Below are the work function and density of states near the Fermi level of 18 films with (001) faces, all computed with PBE using CP2K. The structures were relaxed beforehand with PBEsol, a different method.

```json
[
  {"crystal": "Ti3CN2(001)", "crystal structure": "I4/mmm", "film": "12.7 Å", "work function (eV)": 3.0, "DOS within 0.2 eV of the Fermi level (states/eV per atom)": 0.35},
  {"crystal": "BaPtSi(001)", "crystal structure": "P2_13", "film": "13.3 Å", "work function (eV)": 3.0, "DOS within 0.2 eV of the Fermi level (states/eV per atom)": 0.43},
  {"crystal": "Zr2HfN3(001)", "crystal structure": "Immm", "film": "4.8 Å", "work function (eV)": 3.1, "DOS within 0.2 eV of the Fermi level (states/eV per atom)": 0.61},
  {"crystal": "Hf2TiC3(001)", "crystal structure": "Immm", "film": "19.1 Å", "work function (eV)": 3.3, "DOS within 0.2 eV of the Fermi level (states/eV per atom)": 0.24},
  {"crystal": "Nb3CN2(001)", "crystal structure": "Immm", "film": "14.1 Å", "work function (eV)": 3.3, "DOS within 0.2 eV of the Fermi level (states/eV per atom)": 0.46},
  {"crystal": "NbPdSi(001)", "crystal structure": "Pnma", "film": "14.8 Å", "work function (eV)": 4.2, "DOS within 0.2 eV of the Fermi level (states/eV per atom)": 0.66},
  {"crystal": "Ga4Ni3(001)", "crystal structure": "C2/m", "film": "9.1 Å", "work function (eV)": 4.3, "DOS within 0.2 eV of the Fermi level (states/eV per atom)": 0.53},
  {"crystal": "PtRu2(001)", "crystal structure": "Immm", "film": "4.1 Å", "work function (eV)": 4.3, "DOS within 0.2 eV of the Fermi level (states/eV per atom)": 1.71},
  {"crystal": "CoWP(001)", "crystal structure": "Pnma", "film": "13.4 Å", "work function (eV)": 4.3, "DOS within 0.2 eV of the Fermi level (states/eV per atom)": 0.67},
  {"crystal": "Al2Cu3(001)", "crystal structure": "–", "film": "10 Å, Al at the surface", "work function (eV)": 4.4, "DOS within 0.2 eV of the Fermi level (states/eV per atom)": 0.31},
  {"crystal": "PdSi(001)", "crystal structure": "Pnma", "film": "6.1 Å", "work function (eV)": 4.5, "DOS within 0.2 eV of the Fermi level (states/eV per atom)": 0.45},
  {"crystal": "RhSn(001)", "crystal structure": "P2_13", "film": "10.3 Å", "work function (eV)": 4.5, "DOS within 0.2 eV of the Fermi level (states/eV per atom)": 0.52},
  {"crystal": "MnZn2Se3(001)", "crystal structure": "–", "film": "8 Å, Zn at the surface", "work function (eV)": 4.5, "DOS within 0.2 eV of the Fermi level (states/eV per atom)": 0.34},
  {"crystal": "NiPd2IrGe2(001)", "crystal structure": "P-4m2", "film": "19.1 Å", "work function (eV)": 4.6, "DOS within 0.2 eV of the Fermi level (states/eV per atom)": 0.45},
  {"crystal": "WC(001)", "crystal structure": "Cmcm", "film": "8.9 Å", "work function (eV)": 4.6, "DOS within 0.2 eV of the Fermi level (states/eV per atom)": 0.55},
  {"crystal": "ReSi(001)", "crystal structure": "P2_13", "film": "9.5 Å", "work function (eV)": 4.7, "DOS within 0.2 eV of the Fermi level (states/eV per atom)": 0.58},
  {"crystal": "Co4BP3(001)", "crystal structure": "–", "film": "11 Å, B at the surface", "work function (eV)": 4.8, "DOS within 0.2 eV of the Fermi level (states/eV per atom)": 0.54},
  {"crystal": "TaP4(001)", "crystal structure": "C2/c", "film": "5.5 Å", "work function (eV)": 5.1, "DOS within 0.2 eV of the Fermi level (states/eV per atom)": 0.33}
]
```

PtRu2(001) tops the table in density of states near the Fermi level with 1.71 states/eV per atom, while Hf2TiC3(001) is at the bottom with 0.24 states/eV per atom. In this table, work function and density of states near the Fermi level show no clear relation.